The table lists 7 crystals of space group Cmc2_1 with their effective electron mass, longitudinal speed of sound, minimum direct gap and bulk modulus, calculated with PBEsol in GPAW.

```
crystal   electron mass (mₑ)  longitudinal speed of sound (km/s)  minimum direct gap (eV)  bulk modulus (GPa)
Ti2N2O                 0.918                                 6.9                    2.189               99.45
Si3GeC2                0.301                                 9.0                    1.340              157.36
Si2P2S                 0.341                                 6.0                    1.326               41.43
Si2As2O                0.370                                 4.4                    1.202               32.40
Cs2Se3                 0.487                                 2.2                    0.841               12.48
Cs2Te3                 0.561                                 2.3                    0.518               15.16
Ag2SiTe3               0.073                                 3.5                    0.514               50.03
```

Where the longitudinal speed of sound is higher, the bulk modulus is mostly higher too. Si2P2S and Ag2SiTe3 run against this. Si2P2S has the higher longitudinal speed of sound (6.0 km/s against 3.5 km/s), but its bulk modulus, 41.43 GPa, is lower than the 50.03 GPa of Ag2SiTe3. The bulk modulus of Si3GeC2, 157.36 GPa, is the highest bulk modulus in the table. At the other end stands Cs2Se3 with 12.48 GPa.